### Table of gap between filled and empty levels and maximum atomic spin moment for fluorine interstitials

The following table holds calculated values of the gap between filled and empty levels and maximum atomic spin moment for 8 fluorine interstitials. The calculations were done with PBE in VASP.

| crystal | crystal structure | defect | gap between filled and empty levels (eV) | max. spin moment of an atom (μB) |
|---|---|---|---|---|
| LuY3O6 | R3 | F interstitial, cell of 31 atoms | 0.000 | 0.11 |
| AlGaCu2S4 | P-3m1 | F interstitial, cell of 33 atoms | 0.000 | 0.18 |
| CeO2 | fluorite | F interstitial, cell of 25 atoms | 0.000 | 0.07 |
| Ge3N4 | I-43d | F interstitial, cell of 29 atoms | 0.000 | 0.09 |
| GeC3 | P-4m2 | F interstitial, cell of 33 atoms | 0.035 | 0.29 |
| KAuF4 | I4/mcm | F interstitial, cell of 25 atoms | 0.460 | 0.38 |
| La2Ti2O7 | Cmc2_1 | F interstitial, cell of 45 atoms | 0.838 | 0.41 |
| SiO2 | P4_2/mnm | F interstitial, +1.2% biaxial strain in the (001) plane, cell of 25 atoms | 1.009 | 0.48 |

The largest maximum atomic spin moment in the table is found for the F interstitial in SiO2 (0.48 μB), and the smallest for the F interstitial in CeO2 (0.07 μB). A tendency can be seen for the gap between filled and empty levels to be larger where the maximum atomic spin moment is larger.